Band gap, maximum zone-centre phonon frequency without LO shift and minimum optical phonon frequency for a set of crystals of space group P3m1

The table lists the band gap, maximum zone-centre phonon frequency without LO shift and minimum optical phonon frequency of 8 crystals of space group P3m1, calculated with PBEsol in the unnamed code. The mean atomic mass follows directly from each formula.

```json
[
  {"crystal": "InAgAuSn", "band gap (eV)": 0.00, "max. phonon at Γ, no LO shift (cm⁻¹)": 171, "mean atomic mass (u)": 134.59, "min. optical phonon at Γ (cm⁻¹)": 76},
  {"crystal": "InCuAuSn", "band gap (eV)": 0.00, "max. phonon at Γ, no LO shift (cm⁻¹)": 208, "mean atomic mass (u)": 123.51, "min. optical phonon at Γ (cm⁻¹)": 92},
  {"crystal": "TaWMoN3", "band gap (eV)": 0.00, "max. phonon at Γ, no LO shift (cm⁻¹)": 533, "mean atomic mass (u)": 83.79, "min. optical phonon at Γ (cm⁻¹)": 109},
  {"crystal": "Ga8As7P", "band gap (eV)": 0.53, "max. phonon at Γ, no LO shift (cm⁻¹)": 359, "mean atomic mass (u)": 69.58, "min. optical phonon at Γ (cm⁻¹)": 30},
  {"crystal": "TiTaNb2C4", "band gap (eV)": 0.00, "max. phonon at Γ, no LO shift (cm⁻¹)": 681, "mean atomic mass (u)": 57.83, "min. optical phonon at Γ (cm⁻¹)": 90},
  {"crystal": "ScAgS2", "band gap (eV)": 1.34, "max. phonon at Γ, no LO shift (cm⁻¹)": 355, "mean atomic mass (u)": 54.24, "min. optical phonon at Γ (cm⁻¹)": 60},
  {"crystal": "AlAgO2", "band gap (eV)": 1.26, "max. phonon at Γ, no LO shift (cm⁻¹)": 660, "mean atomic mass (u)": 41.71, "min. optical phonon at Γ (cm⁻¹)": -48},
  {"crystal": "CaZn5O6", "band gap (eV)": 0.83, "max. phonon at Γ, no LO shift (cm⁻¹)": 602, "mean atomic mass (u)": 38.58, "min. optical phonon at Γ (cm⁻¹)": 28}
]
```

Crystals with a larger band gap mostly have a lower minimum optical phonon frequency. Against this tendency, ScAgS2 has a larger band gap than CaZn5O6 (1.34 eV against 0.83 eV) and yet a higher minimum optical phonon frequency (60 cm⁻¹ against 28 cm⁻¹). Averaged over the 3 crystals that contain silver, the band gap is 0.87 eV, against 0.27 eV for the others.

A phonon frequency given here as negative is imaginary. The structure in question is therefore not stable in this form.